**Defect formation energy and maximum shift of a host atom of point defects in crystals that contain germanium**

All of the numbers in the following table come from calculations with PBEsol, run in GPAW 26.7.0. They give the defect formation energy and maximum shift of a host atom of 8 point defects in crystals that contain germanium.

<table>
<tr><th>crystal</th><th>crystal structure</th><th>defect</th><th>defect formation energy (eV)</th><th>max. shift of a host atom (Å)</th></tr>
<tr><td>Si3Ge3N8</td><td>R3</td><td>N interstitial, cell of 29 atoms</td><td>3.47</td><td>0.715</td></tr>
<tr><td>Si5GeN8</td><td>R-3m</td><td>H interstitial, cell of 29 atoms</td><td>2.93</td><td>0.128</td></tr>
<tr><td>SiGe5N8</td><td>R-3m</td><td>N vacancy (next to 3 Ge and 1 Si), cell of 27 atoms</td><td>2.57</td><td>0.162</td></tr>
<tr><td>SiGe2</td><td>P3m1</td><td>Si vacancy (site 2 of 2), +4.5% biaxial strain in the (0001) plane, cell of 23 atoms</td><td>2.43</td><td>0.641</td></tr>
<tr><td>Ge3C</td><td>P-6m2</td><td>C vacancy, cell of 31 atoms</td><td>2.13</td><td>0.297</td></tr>
<tr><td>Mg2Ge</td><td>antifluorite</td><td>Li interstitial, cell of 25 atoms</td><td>0.02</td><td>0.082</td></tr>
<tr><td>Si3Ge2Sn</td><td>P3m1</td><td>Ge-on-Si antisite (next to 1 Ge and 3 Sn), cell of 24 atoms</td><td>-0.07</td><td>0.041</td></tr>
<tr><td>YTiGe</td><td>P4/nmm</td><td>H interstitial, cell of 25 atoms</td><td>-0.91</td><td>0.076</td></tr>
</table>

If we sort the table by maximum shift of a host atom, the N interstitial in Si3Ge3N8 comes out on top with 0.715 Å, and the Ge-on-Si antisite in Si3Ge2Sn sits at the bottom with 0.041 Å. There is a clear trend between the defect formation energy and the maximum shift of a host atom. On the whole, the crystals with a higher defect formation energy also show a larger maximum shift of a host atom. An exception can be found in the H interstitial in Si5GeN8 and the Si vacancy in SiGe2. With 2.93 eV, the H interstitial in Si5GeN8 has a higher defect formation energy than the Si vacancy in SiGe2 with 2.43 eV, yet its maximum shift of a host atom (0.128 Å) is smaller than the maximum shift of a host atom of the Si vacancy in SiGe2 (0.641 Å).

The defect energies shown are for neutral defects, with atoms exchanged with the pure elements.